**Density and mean nearest-neighbour distance of crystals that contain tungsten**

The table lists the density and mean nearest-neighbour distance of 14 crystals that contain tungsten, calculated with MACE-MPA-0 in MACE 0.3.16. The mean atomic mass comes from the formula alone, not from the calculations.

```
crystal     structure  density (g/cm³)  mean nearest-neighbour distance (Å)  mean atomic mass (u)
Ta5W             P2/m            16.91                               2.8272                 181.4
AuW3            Fm-3m            18.63                               2.7880                 187.1
TaW              Imma            17.78                               2.7703                 182.4
TiW7             Cmmm            17.27                               2.7440                 166.8
TiAl6W           C2/m             5.49                               2.6403                  49.2
Ti3Ta2WSi2         Pm             9.77                               2.6139                  93.2
WMo              Ama2            14.49                               2.5908                 139.9
HfCoW            Fmmm            14.81                               2.5797                 140.4
Fe3W            Fm-3m            11.75                               2.5267                  87.8
WMoN2           P-3m1            12.84                               2.1747                  77.0
WMo3N4           Fmm2            11.03                               2.1691                  66.0
Ti6TaWC8         P2/m             7.54                               2.1635                  46.8
NiWPb2O6         I4/m             9.54                               2.1133                  75.3
CrW3O12            Cm             5.82                               1.8065                  49.7
```

In the table, Ta5W has the largest mean nearest-neighbour distance, at 2.8272 Å, and CrW3O12 has the smallest mean nearest-neighbour distance, at 1.8065 Å. In most cases, a crystal whose mean atomic mass is higher also has a larger mean nearest-neighbour distance.

Compare Fe3W with TiAl6W: the mean atomic mass is 87.8 u and 49.2 u, so Fe3W has the higher mean atomic mass. The mean nearest-neighbour distance of Fe3W (2.5267 Å) is nevertheless smaller than that of TiAl6W (2.6403 Å). For TiAl6W, the mean atomic mass is 49.2 u and the mean nearest-neighbour distance is 2.6403 Å. For CrW3O12, these are 49.7 u and 1.8065 Å. The mean atomic mass is nearly the same, the mean nearest-neighbour distance clearly is not.